**Density, birefringence and electronic permittivity for a set of crystals that contain hydrogen**

Calculations with PBE+D3(BJ) in VASP provided the density, birefringence and electronic permittivity of 7 crystals that contain hydrogen, which are summarized in the table below.

```
crystal  structure  density (g/cm³)  birefringence, extraordinary less ordinary index  electronic relative permittivity
LiH2N     P4_2/ncm             1.37                                           -0.0453                             3.028
SrHI        P4/nmm             4.74                                            0.0179                             4.513
NaH2N     P4_2/ncm             1.76                                           -0.1116                             2.950
KH2N      P4_2/ncm             1.83                                           -0.0930                             2.847
CsH      CsCl type             4.09                                            0.0000                             3.679
SrHCl       P4/nmm             3.58                                           -0.0016                             3.584
SrHBr       P4/nmm             4.40                                            0.0098                             3.979
```

The highest density in the table belongs to SrHI, at 4.74 g/cm³, and the lowest to LiH2N, at 1.37 g/cm³. When the crystals are compared pairwise, the one with the higher density mostly has the higher birefringence too. An exception is found in NaH2N and LiH2N. The density is 1.76 g/cm³ for NaH2N and 1.37 g/cm³ for LiH2N, so NaH2N has the higher density, while its birefringence, -0.1116, is lower than that of LiH2N, -0.0453. For SrHCl 3.58 g/cm³, SrHBr 4.40 g/cm³, SrHI 4.74 g/cm³, where a single element is exchanged for heavier members of its group, each step raises the density.